## A survey of formation energy and mean nearest-neighbour distance in crystals that contain palladium

Listed below are 8 crystals that contain palladium together with their formation energy and mean nearest-neighbour distance, as calculated with r2SCAN in VASP 6.6.1.

```
crystal              formation energy (eV/atom)  mean nearest-neighbour distance (Å)
CoNi2PdSi8 (Cm)                         -0.3329                                 2.32
AuPdSnBi (P3m1)                         -0.2426                                 2.78
PdPtIr2Si4 (Pm)                         -0.7293                                 2.41
Co2Ni2PdSi10 (Imm2)                     -0.3615                                 2.30
Ba3CaPd2O6 (C2)                         -2.2426                                 2.21
SrPd2GeAs (I4mm)                        -0.8129                                 2.69
AuPdSn2 (P3m1)                          -0.3254                                 2.77
BaCa3Pd2O6 (C2)                         -2.2880                                 2.13
```

The mean nearest-neighbour distance and the formation energy broadly go together: where the mean nearest-neighbour distance is larger, the formation energy is usually higher as well. The tendency breaks down for SrPd2GeAs and CoNi2PdSi8: SrPd2GeAs has the larger mean nearest-neighbour distance of the two (2.69 Å against 2.32 Å), yet its formation energy (-0.8129 eV/atom) is lower than that of CoNi2PdSi8 (-0.3329 eV/atom). In this set, no crystal exceeds AuPdSnBi in formation energy (-0.2426 eV/atom), and none falls below BaCa3Pd2O6 (-2.2880 eV/atom).